## Calculated values of effective electron mass and minimum direct gap across crystals that contain oxygen

Below we give the effective electron mass and minimum direct gap for 9 crystals that contain oxygen, as calculated with PBE+D3 in SIESTA. All calculations use structures that we first relax with PBE. We derive the mean atomic mass from each formula, independently of the calculations.

| crystal | structure | electron mass (mₑ) | mean atomic mass (u) | minimum direct gap (eV) |
|---|---|---|---|---|
| Na2Pb6BiSbO12 | R-3 | 2.370 | 82.4 | 1.2 |
| BaCaLuAsO6 | P4_2/mmc | 0.363 | 52.3 | 3.0 |
| LiLaSn2O6 | P4/mmm | 0.189 | 47.9 | 1.7 |
| Na2Ca6BiSbO12 | R-3 | 0.568 | 36.8 | 2.2 |
| NaLaSn2O6 | P4/mmm | 0.182 | 49.5 | 1.6 |
| Ba6Na2BiSbO12 | R-3 | 0.725 | 63.3 | 2.0 |
| Li8SiGeO8 | Amm2 | 0.638 | 15.8 | 4.4 |
| Al3InO6 | R3 | 0.350 | 29.2 | 3.6 |
| Al2O3 | R-3c | 0.371 | 20.4 | 5.7 |

Of all entries, Na2Pb6BiSbO12 shows the largest effective electron mass, at 2.370 mₑ, while NaLaSn2O6 shows the smallest effective electron mass, at 0.182 mₑ. In this set, the mean atomic mass does not follow the effective electron mass in any evident way. For the 3 entries that contain antimony, the average effective electron mass comes to 1.221 mₑ, while the remaining entries average 0.349 mₑ.